A table of mean nearest-neighbour distance and density of states near the Fermi level for crystals that contain osmium

We calculated the mean nearest-neighbour distance and density of states near the Fermi level for 9 crystals that contain osmium, using LDA in VASP, and collected the results in the table that follows.

| crystal | mean nearest-neighbour distance (Å) | DOS within 0.2 eV of the Fermi level (states/eV per atom) |
|---|---|---|
| Li2NbOsS6 (R3) | 2.340 | 0.6 |
| Li2NbOsO6 (R3) | 1.941 | 0.6 |
| ThOs2Ge2 (I4/mmm) | 2.606 | 0.5 |
| OsO2 (rutile) | 1.943 | 0.5 |
| Al3Os2 (I4/mmm) | 2.549 | 0.4 |
| OsB2 (P6_3/mmc) | 1.964 | 0.3 |
| VAlOs2 (Heusler) | 2.579 | 0.3 |
| TiOs (CsCl type) | 2.637 | 0.2 |
| NbAlOs2 (Heusler) | 2.667 | 0.1 |

Of all the crystals here, the mean nearest-neighbour distance is largest for NbAlOs2 (2.667 Å) and smallest for Li2NbOsO6 (1.941 Å). On the whole, the higher the density of states near the Fermi level, the smaller the mean nearest-neighbour distance, as a rule rather than without fail. Compare ThOs2Ge2 with OsB2. The density of states near the Fermi level is higher for ThOs2Ge2 (0.5 states/eV per atom against 0.3 states/eV per atom), but the mean nearest-neighbour distance of ThOs2Ge2 is larger (2.606 Å against 1.964 Å).